For 9 crystals that contain gallium, the band gaps were computed with r2SCAN in VASP 6.6.1, and the results appear in the table. All crystal structures had been relaxed beforehand using PBEsol. No calculation was needed for the mean atomic mass, which followed from each formula.

| crystal | structure | mean atomic mass (u) | band gap (eV) |
|---|---|---|---|
| AlGa3Sb4 | Cm | 90.4 | 0.62 |
| GaCo3N | Pm-3m | 52.1 | 0.00 |
| GaAl3N4 | P3m1 | 25.8 | 3.83 |
| AlGa2P3 | I-4m2 | 43.2 | 1.89 |
| YGaIn2N4 | I4/mmm | 55.5 | 0.53 |
| Ga4AsP3 | Amm2 | 55.8 | 1.66 |
| Cr3Ga | Pm-3n | 56.4 | 0.00 |
| TiGa3 | I4/mmm | 64.3 | 0.00 |
| AlGa2N3 | P-3m1 | 34.7 | 2.25 |

Among the 4 crystals that contain aluminium, the band gap averaged 2.15 eV, against 0.44 eV among the rest. Crystals with a larger band gap mostly had a lower mean atomic mass. A counterexample came from AlGa3Sb4 and GaCo3N: with 0.62 eV the band gap of AlGa3Sb4 was larger than the 0.00 eV of GaCo3N, but its mean atomic mass of 90.4 u was higher than 52.1 u.